### Lattice parameter a and minimum optical phonon frequency for a set of crystals of the Cu3Au type that contain cobalt

Here we consider 7 crystals of the Cu3Au type that contain cobalt and report their lattice parameter a and minimum optical phonon frequency, which were calculated at the MACE-MPA-0 level with MACE 0.3.16.

```
crystal,a (Å),min. optical phonon at Γ (cm⁻¹)
CoNi3,3.5254,188.1
TiCo3,3.6006,155.5
FeCo3,3.5629,138.0
Co3Ru,3.6071,134.5
Co3Pt,3.6607,94.5
Co3Pd,3.6501,92.3
Co3Au,3.7018,64.5
```

A larger lattice parameter a generally goes along with a lower minimum optical phonon frequency in this set. Among the departures from this tendency is TiCo3. Its lattice parameter a of 3.6006 Å exceeds the 3.5629 Å of FeCo3, whereas its minimum optical phonon frequency (155.5 cm⁻¹) is higher than the 138.0 cm⁻¹ found for FeCo3. In terms of minimum optical phonon frequency, the table spans from Co3Au, at 64.5 cm⁻¹, up to CoNi3, at 188.1 cm⁻¹.